## A table of substitution energy and maximum atomic spin moment for arsenic-doped crystals

The values in the following table, the substitution energy and maximum atomic spin moment of 6 arsenic-doped crystals, were obtained from r2SCAN+D4 calculations in the unnamed plane-wave code.

```
crystal     crystal structure                      defect  substitution energy (eV)  max. spin moment of an atom (μB)
Ga3InSeS3                P3m1  As-doped, cell of 32 atoms                     1.778                              0.17
Li2Se            antifluorite  As-doped, cell of 48 atoms                     3.360                              0.31
Ga2S3                      Cc  As-doped, cell of 40 atoms                     2.125                              0.39
BaAl2Se2S2               Cccm  As-doped, cell of 28 atoms                     3.086                              0.39
Ga2TeSe2               I4_1md  As-doped, cell of 30 atoms                     1.322                              0.45
Sr5TeSe4                 I4/m  As-doped, cell of 40 atoms                     3.106                              0.60
```

- The maximum atomic spin moment does not follow the substitution energy in any clear way here.
- The 3 crystals that contain gallium have a mean substitution energy of 1.742 eV, against 3.184 eV for the others.
- The comparison of As-doped BaAl2Se2S2 with As-doped Sr5TeSe4 shows that a similar substitution energy (3.086 eV and 3.106 eV) does not imply a similar maximum atomic spin moment (0.39 μB and 0.60 μB).

The defects are neutral, and their energies refer to atoms exchanged with the pure elements.